## Table of films with (110) faces: surface energy, minimum direct gap and mean nearest-neighbour distance

Below, the surface energy, minimum direct gap and mean nearest-neighbour distance of 14 films with (110) faces are shown. These values were obtained from PBEsol calculations in GPAW.

| crystal | crystal structure | film | surface energy (J/m²) | minimum direct gap (eV) | mean nearest-neighbour distance (Å) |
|---|---|---|---|---|---|
| Sc2Si2O7(110) | C2/m | 15.2 Å | 0.970 | 4.19 | 1.718 |
| Lu2Si2O7(110) | C2/m | 5.3 Å | 1.174 | 3.56 | 1.734 |
| InN(110) | zinc blende | 7.0 Å | 1.453 | 0.66 | 2.101 |
| AlCuS2(110) | I-42d | 5.6 Å | 0.581 | 1.29 | 2.224 |
| CuBr(110) | zinc blende | 15.8 Å | -0.017 | 0.86 | 2.388 |
| HfSnS4(110) | Imma | 5.1 Å | 0.445 | 1.19 | 2.402 |
| CuI(110) | zinc blende | 18.9 Å | 0.160 | 1.38 | 2.560 |
| CdSe(110) | zinc blende | 6.4 Å | 0.373 | 1.46 | 2.585 |
| NaCl(110) | rock salt | 11.9 Å | 0.351 | 4.37 | 2.735 |
| InBi(110) | zinc blende | 4.7 Å | 0.294 | 1.08 | 2.872 |
| PbTe(110) | rock salt | 4.6 Å | 0.257 | 1.18 | 3.006 |
| Cs2NaScI6(110) | Fm-3m | 16.8 Å | 0.122 | 2.15 | 3.094 |
| Cs2RbI3(110) | I4/mmm | 7.5 Å | 0.075 | 3.97 | 3.675 |
| CsI(110) | CsCl type | 15.9 Å | 0.130 | 3.47 | 3.874 |

A tendency is seen between surface energy and mean nearest-neighbour distance. Where the surface energy is higher, the mean nearest-neighbour distance is mostly smaller. Against this tendency, the mean nearest-neighbour distance of InBi(110) (2.872 Å) is larger than that of CuBr(110) (2.388 Å), although InBi(110) has a higher surface energy (0.294 J/m² against -0.017 J/m²). Of these crystals, 4 contain iodine. Their mean surface energy is 0.122 J/m². For the others, it is 0.588 J/m². At the top of the range in surface energy stands InN(110), with 1.453 J/m². At the bottom stands CuBr(110), with -0.017 J/m².